The 9 oxygen vacancies in crystals that contain oxygen in the table were treated with r2SCAN in VASP, and their density of states near the Fermi level and maximum shift of a host atom are given as calculated.

```json
[
  {"crystal": "Ba3HfNb2O9", "crystal structure": "P4/mmm", "defect": "O vacancy (site 4 of 4), cell of 29 atoms", "DOS within 0.4 eV of the Fermi level (states/eV per atom)": 0.322, "max. shift of a host atom (Å)": 0.03},
  {"crystal": "TiIrO4", "crystal structure": "P-42_1m", "defect": "O vacancy (next to 1 Ir and 2 Ti), cell of 23 atoms", "DOS within 0.4 eV of the Fermi level (states/eV per atom)": 0.310, "max. shift of a host atom (Å)": 0.34},
  {"crystal": "Sr2TiTaO6", "crystal structure": "P4/mmm", "defect": "O vacancy (next to 1 Ta and 1 Ti), cell of 29 atoms", "DOS within 0.4 eV of the Fermi level (states/eV per atom)": 0.261, "max. shift of a host atom (Å)": 0.14},
  {"crystal": "CaPd3O4", "crystal structure": "Pm-3n", "defect": "O vacancy, cell of 31 atoms", "DOS within 0.4 eV of the Fermi level (states/eV per atom)": 0.246, "max. shift of a host atom (Å)": 0.20},
  {"crystal": "TaNbV2O8", "crystal structure": "Cmm2", "defect": "O vacancy (site 1 of 4), cell of 23 atoms", "DOS within 0.4 eV of the Fermi level (states/eV per atom)": 0.232, "max. shift of a host atom (Å)": 0.22},
  {"crystal": "Na3InO2", "crystal structure": "Pmmm", "defect": "O vacancy (next to 2 In and 4 Na), cell of 23 atoms", "DOS within 0.4 eV of the Fermi level (states/eV per atom)": 0.225, "max. shift of a host atom (Å)": 0.11},
  {"crystal": "HfTi2NbO8", "crystal structure": "Pmmm", "defect": "O vacancy (next to 1 Nb and 2 Ti), cell of 35 atoms", "DOS within 0.4 eV of the Fermi level (states/eV per atom)": 0.224, "max. shift of a host atom (Å)": 0.40},
  {"crystal": "Ba2LaTaCu2O8", "crystal structure": "P4/mmm", "defect": "O vacancy (next to 2 Ta), cell of 27 atoms", "DOS within 0.4 eV of the Fermi level (states/eV per atom)": 0.141, "max. shift of a host atom (Å)": 0.50},
  {"crystal": "InAuO2", "crystal structure": "R-3m", "defect": "O vacancy, cell of 27 atoms", "DOS within 0.4 eV of the Fermi level (states/eV per atom)": 0.006, "max. shift of a host atom (Å)": 0.91}
]
```

Ordered by density of states near the Fermi level, the crystals fall roughly into the reverse order of maximum shift of a host atom. The O vacancy in TiIrO4 is an exception: its density of states near the Fermi level is higher than that of the O vacancy in Na3InO2 (0.310 states/eV per atom against 0.225 states/eV per atom), yet its maximum shift of a host atom is larger (0.34 Å against 0.11 Å). The O vacancy in InAuO2 has the largest maximum shift of a host atom in the table, at 0.91 Å, and the O vacancy in Ba3HfNb2O9 the smallest, at 0.03 Å.